Calculated values of refractive index at 589 nm, minimum direct gap and refractive index at 193 nm are reported here for 7 crystals with the cubic perovskite structure that contain oxygen. All calculations used r2SCAN as implemented in VASP.

```
crystal	refractive index at 589 nm	minimum direct gap (eV)	refractive index at 193 nm
LaInO3	2.29	2.7	1.897
GeSiO3	2.65	2.8	2.014
LaYO3	2.39	2.5	1.573
PbZrO3	2.62	2.9	2.567
HfPbO3	2.56	2.9	2.582
ZrGeO3	3.27	2.1	1.405
YAlO3	2.09	4.0	2.694
```

A larger minimum direct gap mostly goes with a higher refractive index at 193 nm in this table. Of all entries, YAlO3 shows the largest minimum direct gap (4.0 eV) and ZrGeO3 the smallest (2.1 eV).